# Crystals of space group Fm-3m: formation energy and maximum atomic spin moment

This table summarises the formation energy and maximum atomic spin moment of 12 crystals of space group Fm-3m. The values are not measured but were calculated with PBE in VASP.

```
crystal     formation energy (eV/atom)  max. spin moment of an atom (μB)
Fe2Co21B6                       -0.172                              2.82
Fe21Pt2C6                        0.030                              2.69
Ti6Cd16Fe7                       0.213                              2.65
Zr6Fe8Cu15                      -0.014                              2.41
Lu6Mn15Fe8                      -0.061                              2.24
Cs2HgMoF6                       -2.377                              1.69
Zr9In14Co7                      -0.317                              1.51
Ca3Li8Co4                        0.303                              1.50
Mg16Sc6Co7                       0.049                              0.02
Zr6Ni16Si7                      -0.775                              0.00
Ti6Co16Si7                      -0.619                              0.00
La6V23C                          0.331                              0.00
```

The mean maximum atomic spin moment is 2.56 μB among the 5 crystals that contain iron and 0.67 μB among those that do not. The table offers no clear connection between the maximum atomic spin moment of a crystal and its formation energy.